# A comparison of outward shift of the neighbours and defect formation energy across point defects in crystals that contain gallium

The following table gives calculated values of outward shift of the neighbours and defect formation energy for 11 point defects in crystals that contain gallium. All values were obtained with PBEsol in GPAW 26.7.0.

```
crystal     crystal structure                                                                               defect  mean outward shift of neighbours (Å)  defect formation energy (eV)
GaSb              zinc blende                                                         Ga vacancy, cell of 31 atoms                                -0.404                          1.87
Ga3AlAs4                 P3m1                                           As vacancy (site 1 of 4), cell of 31 atoms                                -0.203                          3.53
LiGaS2                   P3m1                                                         Ga vacancy, cell of 35 atoms                                -0.186                          4.22
GaAlAs2                    Cm  As vacancy (site 1 of 4), −0.8% biaxial strain in the (100) plane, cell of 31 atoms                                -0.179                          3.14
Al5GaAs6                 Pmm2                                           Al vacancy (site 1 of 3), cell of 23 atoms                                -0.176                          3.92
Ga2CuAgSe4                I-4                                           Ga vacancy (site 2 of 2), cell of 31 atoms                                -0.148                          2.75
Ga2SbAs                   R3m                                                  As-on-Sb antisite, cell of 28 atoms                                -0.127                         -0.42
NbVGa6                   C2/m                            Ga vacancy (next to 8 Ga, 2 Nb and 2 V), cell of 23 atoms                                -0.052                          1.32
Li2GaRh                 F-43m                                                         Rh vacancy, cell of 31 atoms                                -0.033                          1.18
Ga2Au            antifluorite                                                  Ga-on-Au antisite, cell of 24 atoms                                 0.030                          0.00
GaInS3                    R32                                                  In-on-Ga antisite, cell of 30 atoms                                 0.102                          0.03
```

The In-on-Ga antisite in GaInS3 stands at the upper end of the range, with an outward shift of the neighbours of 0.102 Å, and the Ga vacancy in GaSb at the lower end, with -0.404 Å. In general, the outward shift of the neighbours decreases as the defect formation energy increases, although the correspondence is not strict. The Al vacancy in Al5GaAs6 departs from this tendency. Its defect formation energy is higher than that of the Ga vacancy in GaSb (3.92 eV against 1.87 eV), yet its outward shift of the neighbours is larger (-0.176 Å against -0.404 Å). Another such case is that of the Rh vacancy in Li2GaRh and the As-on-Sb antisite in Ga2SbAs. The defect formation energy of the Rh vacancy in Li2GaRh, 1.18 eV, is higher than that of the As-on-Sb antisite in Ga2SbAs, -0.42 eV, whereas the outward shift of the neighbours of the Rh vacancy in Li2GaRh (-0.033 Å) is larger than that of the As-on-Sb antisite in Ga2SbAs (-0.127 Å).

The energies quoted refer to neutral defects and to exchange of atoms with the pure elements.